For 8 crystals that contain molybdenum, the table gives the minimum direct gaps as obtained from HSE06@PBE calculations carried out with GPAW. The crystal structures used here had been relaxed beforehand with r2SCAN+D3(BJ). Unlike the other columns, the mean atomic mass needs no calculation. It is fixed by the formula alone.

```
crystal    structure  minimum direct gap (eV)  mean atomic mass (u)
WMo3S8            Cm                      2.1                  60.7
Mo2SeS3           Pm                      2.0                  61.2
WMo3S8          Pmm2                      2.0                  60.7
WMo3Se7S          Cm                      1.8                  88.0
W2Mo2Se7S         Pm                      1.7                  95.4
WMoSe3S           Pm                      1.7                  91.5
WMoTe4            Cm                      1.5                 131.7
MoSeS          P-3m1                      1.2                  69.0
```

The minimum direct gap and the mean atomic mass run roughly against each other: a larger minimum direct gap usually comes with a lower mean atomic mass. The trend does not hold for W2Mo2Se7S and MoSeS. With 1.7 eV, W2Mo2Se7S has the larger minimum direct gap (against 1.2 eV for MoSeS), but its mean atomic mass is higher: 95.4 u against 69.0 u. The minimum direct gap ranges from 1.2 eV for MoSeS to 2.1 eV for WMo3S8 (Cm).